Density, maximum zone-centre phonon frequency without LO shift, minimum optical phonon frequency and mean nearest-neighbour distance for a set of crystals that contain tantalum

Calculations with the unnamed plane-wave code at the HSE06 level have now been completed for 9 crystals that contain tantalum, and the table gives their density, maximum zone-centre phonon frequency without LO shift, minimum optical phonon frequency and mean nearest-neighbour distance.

```
crystal    structure  density (g/cm³)  max. phonon at Γ, no LO shift (cm⁻¹)  min. optical phonon at Γ (cm⁻¹)  mean nearest-neighbour distance (Å)
Ba2HfTaO6      Fm-3m            8.625                                 778.6                            110.5                                2.211
BaNaTa2O6     P4/mmm            7.924                                 770.3                             55.7                                2.173
HfTa3C4         Pmmm           14.109                                 701.8                             90.6                                2.230
Ta2GaC           R3m           13.035                                 685.4                            109.3                                2.329
Hf2TaN          Cmmm           14.127                                 679.0                            113.3                                2.193
TaNi6Si4       P-6m2            8.366                                 453.6                            110.5                                2.275
Ta5Mo3        P4/mmm           14.606                                 242.1                            -27.1                                2.754
Ta2Ru         I4/mmm           15.625                                 215.9                            154.2                                2.753
Ta3W           Fm-3m           17.356                                 180.5                            145.8                                2.826
```

Among these crystals, Ta3W has the highest density (17.356 g/cm³) and BaNaTa2O6 the lowest (7.924 g/cm³). As a rule, a higher density goes along with a lower maximum zone-centre phonon frequency without LO shift in this table. Against this trend, HfTa3C4 has a higher density than TaNi6Si4 (14.109 g/cm³ and 8.366 g/cm³), but its maximum zone-centre phonon frequency without LO shift of 701.8 cm⁻¹ is higher than the 453.6 cm⁻¹ of TaNi6Si4.

For the phonon frequencies listed here, any negative value denotes an imaginary frequency. Such a value means the structure, as set up, is not stable.